Table: refractive index at 193 nm, mean nearest-neighbour distance and formation energy of crystals that contain selenium

I've put the refractive index at 193 nm, mean nearest-neighbour distance and formation energy of 6 crystals that contain selenium into the table below. The figures come from WC calculations run in GPAW.

```json
[
  {"crystal": "Al2TeSeS", "structure": "Cc", "refractive index at 193 nm": 1.940, "mean nearest-neighbour distance (Å)": 2.3733, "formation energy (eV/atom)": -0.78},
  {"crystal": "AlGaTeSeS", "structure": "Cc", "refractive index at 193 nm": 1.839, "mean nearest-neighbour distance (Å)": 2.3794, "formation energy (eV/atom)": -0.64},
  {"crystal": "Ga2TeSeS", "structure": "Cc", "refractive index at 193 nm": 1.792, "mean nearest-neighbour distance (Å)": 2.3966, "formation energy (eV/atom)": -0.52},
  {"crystal": "Ag4TeSe2S3", "structure": "C2/m", "refractive index at 193 nm": 1.207, "mean nearest-neighbour distance (Å)": 2.6426, "formation energy (eV/atom)": -0.04},
  {"crystal": "Ag4TeSe5", "structure": "I4/m", "refractive index at 193 nm": 1.095, "mean nearest-neighbour distance (Å)": 2.7181, "formation energy (eV/atom)": -0.05},
  {"crystal": "HgPbSe", "structure": "P4/nmm", "refractive index at 193 nm": 0.743, "mean nearest-neighbour distance (Å)": 2.9272, "formation energy (eV/atom)": -0.33}
]
```

Al2TeSeS has the highest refractive index at 193 nm in the table, at 1.940, and HgPbSe the lowest, at 0.743. Ordering the crystals by refractive index at 193 nm gives exactly the reverse of the sequence by mean nearest-neighbour distance, with no exceptions.